**The elastic constant C11 and transverse speed of sound of crystals of three elements**

Below are 13 crystals of three elements with their elastic constant C11 and transverse speed of sound. Every value comes from a PBE calculation in VASP 6.6.1.

```json
[
  {"crystal": "Ta2VOs (Heusler)", "C11 (GPa)": 406, "transverse speed of sound (km/s)": 2.486},
  {"crystal": "ZrAlCu2 (Heusler)", "C11 (GPa)": 168, "transverse speed of sound (km/s)": 2.645},
  {"crystal": "HfGeN2 (P4/mmm)", "C11 (GPa)": 325, "transverse speed of sound (km/s)": 2.907},
  {"crystal": "LuPtBi (half-Heusler)", "C11 (GPa)": 146, "transverse speed of sound (km/s)": 1.770},
  {"crystal": "MgTiO3 (cubic perovskite)", "C11 (GPa)": 333, "transverse speed of sound (km/s)": 4.933},
  {"crystal": "Zn2SeS (P3m1)", "C11 (GPa)": 104, "transverse speed of sound (km/s)": 2.526},
  {"crystal": "SnPbTe2 (R-3m)", "C11 (GPa)": 73, "transverse speed of sound (km/s)": 1.916},
  {"crystal": "Al4As3P (I-42m)", "C11 (GPa)": 109, "transverse speed of sound (km/s)": 3.544},
  {"crystal": "ScInN2 (P3m1)", "C11 (GPa)": 211, "transverse speed of sound (km/s)": 3.072},
  {"crystal": "LuTlTe2 (R-3m)", "C11 (GPa)": 58, "transverse speed of sound (km/s)": 1.592},
  {"crystal": "TiNbB2 (P4/mmm)", "C11 (GPa)": 359, "transverse speed of sound (km/s)": 4.688},
  {"crystal": "ZrHfBe10 (P6/mmm)", "C11 (GPa)": 258, "transverse speed of sound (km/s)": 4.933},
  {"crystal": "ZnCd2Te3 (P3m1)", "C11 (GPa)": 60, "transverse speed of sound (km/s)": 1.668}
]
```

Averaged over the 3 crystals that contain tellurium, the transverse speed of sound is 1.725 km/s. For the remaining crystals it is 3.350 km/s. The elastic constant C11 and the transverse speed of sound tend to rise together: a higher elastic constant C11 usually comes with a higher transverse speed of sound. The tendency does not hold for Ta2VOs and Al4As3P. The elastic constant C11 of Ta2VOs is higher (406 GPa against 109 GPa), but its transverse speed of sound is lower (2.486 km/s against 3.544 km/s).